## Crystals of space group R-3c: band gap and density

Here we have 14 crystals of space group R-3c, and the table gives their band gap and density as we calculate them with PBE in Quantum ESPRESSO.

| crystal | band gap (eV) | density (g/cm³) |
|---|---|---|
| Cs4PbCl6 | 4.28 | 3.6 |
| Cs4PbBr6 | 3.91 | 4.0 |
| FeBO3 | 0.00 | 4.1 |
| Al5Mo | 0.00 | 4.1 |
| Cs4PbI6 | 3.44 | 4.2 |
| AlGaO3 | 2.88 | 5.0 |
| TaAl5 | 0.00 | 5.4 |
| ScInO3 | 1.96 | 5.5 |
| NbCuO3 | 0.33 | 6.0 |
| LaCrO3 | 1.56 | 6.7 |
| LuBO3 | 5.46 | 6.9 |
| LuYO3 | 3.70 | 7.5 |
| LaLuO3 | 4.39 | 8.2 |
| TaCuO3 | 0.75 | 8.6 |

In this table, band gap and density don't track each other in any clear way. Among these crystals, 3 contain lutetium. Their density averages 7.5 g/cm³, compared with 5.2 g/cm³ for the others. Cs4PbCl6 3.6 g/cm³, Cs4PbBr6 4.0 g/cm³, Cs4PbI6 4.2 g/cm³: we swap one element for the next one down its group, and the density goes up at every step.